The table below gives the mean nearest-neighbour distance, Poisson's ratio and elastic constant C12 of 8 crystals that contain selenium. All values come from PET-OMat-S+D3(BJ) calculations carried out in UPET.

```
crystal    structure  mean nearest-neighbour distance (Å)  Poisson's ratio  C12 (GPa)
ZrHfSnSe6       P312                                 2.69             0.26         35
Sn3Se5S           R3                                 2.67             0.29         37
Zn2SeS         P-4m2                                 2.37             0.31         32
Zn3CdSeS3        R3m                                 2.38             0.33         51
InSbTeSe2        R3m                                 2.86             0.34         38
ZnCdHgSe3       P3m1                                 2.56             0.35         42
ZnHg2SeS2       P3m1                                 2.48             0.35         39
La2Se2S        P-6m2                                 2.89             0.40         67
```

On the whole, the elastic constant C12 grows with the Poisson's ratio, although the trend admits exceptions. ZnHg2SeS2 and Zn3CdSeS3 depart from the trend. With a Poisson's ratio of 0.35, ZnHg2SeS2 exceeds Zn3CdSeS3 (0.33), yet the elastic constant C12 of ZnHg2SeS2, 39 GPa, is lower than that of Zn3CdSeS3, 51 GPa. La2Se2S shows the highest Poisson's ratio in the table (0.40), while ZrHfSnSe6 shows the lowest (0.26).